# Calculated elastic constant C44 and Debye temperature of crystals of space group Pm-3m

Calculated values of elastic constant C44 and Debye temperature for 13 crystals of space group Pm-3m follow. Method: PET-MAD-S 1.6. Program: UPET 0.3.1.

| crystal | C44 (GPa) | elastic Debye temperature (K) |
|---|---|---|
| La3AlP | 13.6 | 244.02 |
| La3YC | 14.7 | 192.93 |
| Sr3SbN | 36.6 | 306.97 |
| La3PbC | 37.4 | 249.86 |
| La3TlC | 38.5 | 256.51 |
| Lu4Sb3P | 42.2 | 279.31 |
| Y3ZnN | 51.9 | 375.06 |
| Y3PbC | 55.4 | 334.80 |
| Sc3PbC | 63.0 | 409.93 |
| ZrHf3N4 | 88.6 | 476.26 |
| Lu4PN3 | 117.0 | 458.71 |
| Zr4CN3 | 119.9 | 655.62 |
| Ti4C3N | 167.1 | 921.21 |

- The highest elastic constant C44 belongs to Ti4C3N (167.1 GPa), the lowest elastic constant C44 to La3AlP (13.6 GPa).
- As a rule, the elastic constant C44 is higher where the Debye temperature is higher.
- Sr3SbN and La3TlC run against the tendency. Sr3SbN has the higher Debye temperature, 306.97 K against 256.51 K, yet the lower elastic constant C44, 36.6 GPa against 38.5 GPa.
- Mean elastic constant C44: 96.8 GPa for the 6 crystals that contain nitrogen, 37.8 GPa for the rest.